**Results for crystals of two elements: density of states near the Fermi level and Fermi velocity**

For 12 crystals of two elements, the table gives the density of states near the Fermi level and Fermi velocity as we calculate them with MS2, using GPAW. A relaxation with PBEsol provides the crystal structures for these calculations. The column of mean atomic masses needs no calculation, since the formula fixes it.

| crystal | structure | DOS within 0.2 eV of the Fermi level (states/eV per atom) | mean atomic mass (u) | mean Fermi velocity (×10⁵ m/s) |
|---|---|---|---|---|
| CdTe | NiAs type | 0.2 | 120.0 | 4.913 |
| TiAl3 | I4/mmm | 0.4 | 32.2 | 4.809 |
| InSi | I-4m2 | 0.4 | 71.5 | 10.575 |
| TaGe | NiAs type | 0.5 | 126.8 | 5.385 |
| WP | I4_1md | 0.5 | 107.4 | 4.897 |
| AlCo | R-3m | 0.6 | 43.0 | 4.152 |
| AlRu | CsCl type | 0.8 | 64.0 | 5.584 |
| MnMo | Cmmm | 0.8 | 75.4 | 5.267 |
| MoS | NiAs type | 1.0 | 64.0 | 4.162 |
| HfAl | WC type | 1.1 | 102.7 | 3.770 |
| SrLa | R-3m | 1.7 | 113.3 | 2.601 |
| CoPt | CsCl type | 2.0 | 127.0 | 1.956 |

The density of states near the Fermi level tends to fall as the Fermi velocity rises: where the Fermi velocity is higher, the density of states near the Fermi level is mostly lower. AlRu and TiAl3 go against this tendency. The Fermi velocity of AlRu is higher (5.584 ×10⁵ m/s against 4.809 ×10⁵ m/s), yet its density of states near the Fermi level is higher (0.8 states/eV per atom against 0.4 states/eV per atom).